Listed below are 10 crystals of space group P3m1 that contain phosphorus. For each, the minimum optical phonon frequency, basal-plane lattice thermal conductivity at 300 K and band gap were calculated with r2SCAN, using the unnamed code.

<table>
<tr><th>crystal</th><th>min. optical phonon at Γ (cm⁻¹)</th><th>basal-plane lattice thermal conductivity at 300 K (W/(m K))</th><th>band gap (eV)</th></tr>
<tr><td>AlIn2P3</td><td>52.2</td><td>37</td><td>1.68</td></tr>
<tr><td>Ga6Sb2AsP3</td><td>36.3</td><td>24</td><td>0.00</td></tr>
<tr><td>AlGa2InP4</td><td>54.6</td><td>47</td><td>1.43</td></tr>
<tr><td>GaB2P3</td><td>114.0</td><td>84</td><td>0.32</td></tr>
<tr><td>Al5GaP6</td><td>60.8</td><td>67</td><td>1.84</td></tr>
<tr><td>In3SbAsP</td><td>35.5</td><td>13</td><td>0.00</td></tr>
<tr><td>Ga4AsP3</td><td>59.4</td><td>54</td><td>1.39</td></tr>
<tr><td>In6SbAs3P2</td><td>26.9</td><td>15</td><td>0.00</td></tr>
<tr><td>GaInSbP</td><td>41.1</td><td>9</td><td>0.00</td></tr>
<tr><td>Ga3BiP2</td><td>39.1</td><td>12</td><td>0.00</td></tr>
</table>

The 3 crystals that contain aluminium have a mean band gap of 1.65 eV. The other crystals have a mean of 0.24 eV. A higher basal-plane lattice thermal conductivity at 300 K tends to go with a larger band gap. The rule does not hold for every pair. GaB2P3 and AlIn2P3 form an exception. The basal-plane lattice thermal conductivity at 300 K of GaB2P3 is 84 W/(m K), against 37 W/(m K) for AlIn2P3. The band gap of GaB2P3 is 0.32 eV, which is smaller than the 1.68 eV of AlIn2P3. Some crystals in this list exist only on paper. The calculations do not show whether they can be made.